# Calculated band gap and electron affinity across films that contain germanium

Here are 9 films that contain germanium with their band gap and electron affinity. None of these numbers were measured. They come from PBE0@PBE calculations run in GPAW 26.7.0. The atom positions and cell shapes come from an earlier relaxation with PBEsol.

| crystal | crystal structure | film | band gap (eV) | electron affinity (eV) |
|---|---|---|---|---|
| Si3Ge(11-20) | R3m | 3.9 Å, H-capped | 3.53 | 2.28 |
| ZrGeO4(001) | – | 10 Å, O at the surface | 6.62 | 2.57 |
| SiGe(110) | zinc blende | 7.8 Å, H-capped | 2.49 | 2.76 |
| Si3Ge2(100) | C2/m | 9.8 Å, H-capped | 2.25 | 2.77 |
| MgGeO3(11-20) | R-3 | 9.9 Å | 5.13 | 3.55 |
| Al2Ge2O7(001) | C2/c | 9.1 Å | 6.14 | 3.61 |
| Ge3TeSeS(11-20) | P3m1 | 9.9 Å | 1.55 | 3.65 |
| SiGeO4(010) | Pc | 7.1 Å | 5.72 | 4.05 |
| GeSnO4(010) | Cmmm | 13.1 Å | 3.24 | 5.96 |

At the top for band gap stands ZrGeO4(001), with 6.62 eV. At the bottom stands Ge3TeSeS(11-20), with 1.55 eV. The electron affinity and the band gap vary here without a clear connection. By electron affinity, Al2Ge2O7(001) and Ge3TeSeS(11-20) are almost twins, at 3.61 eV and 3.65 eV. By band gap they are not. It is 6.14 eV for Al2Ge2O7(001) and 1.55 eV for Ge3TeSeS(11-20). On average, the band gap is 5.37 eV for the 5 crystals that contain oxygen, and 2.46 eV for the others.